# Computed density of states near the Fermi level and maximum atomic spin moment of selected crystals of four elements

We calculated the density of states near the Fermi level and maximum atomic spin moment of 7 crystals of four elements with LAK in VASP 6.6.1, and the table summarizes the results. The crystal structures had been relaxed with PBEsol before these calculations. Keep in mind that the mean atomic mass is taken from the formula and is not an outcome of the calculations.

| crystal | DOS within 0.2 eV of the Fermi level (states/eV per atom) | mean atomic mass (u) | max. spin moment of an atom (μB) |
|---|---|---|---|
| VPb2SbO6 (Pmm2) | 0.153 | 68.3 | 0.975 |
| Sr2TiRuO6 (I4/m) | 0.216 | 42.0 | 1.488 |
| NbCr2AlSe6 (R3) | 0.242 | 69.8 | 2.912 |
| GaFe4Os2Sn (Amm2) | 0.419 | 99.0 | 2.904 |
| FeNiPdPt (Pmmm) | 0.532 | 104.0 | 3.471 |
| LaMnCoSi2 (I-4m2) | 0.538 | 61.8 | 3.160 |
| MnFe3Pd2Pt2 (Pmmm) | 0.640 | 103.2 | 3.777 |

Crystals with a higher density of states near the Fermi level mostly have a larger maximum atomic spin moment as well, though this is a tendency and not a strict rule. The trend does not hold for GaFe4Os2Sn and NbCr2AlSe6. The density of states near the Fermi level is 0.419 states/eV per atom for GaFe4Os2Sn and 0.242 states/eV per atom for NbCr2AlSe6, while the maximum atomic spin moment is 2.904 μB and 2.912 μB respectively, so the maximum atomic spin moment of GaFe4Os2Sn is smaller. The mean maximum atomic spin moment is 3.384 μB for the 3 crystals that contain iron and 2.134 μB for all others. MnFe3Pd2Pt2 has the largest maximum atomic spin moment in the table (3.777 μB), and VPb2SbO6 the smallest (0.975 μB).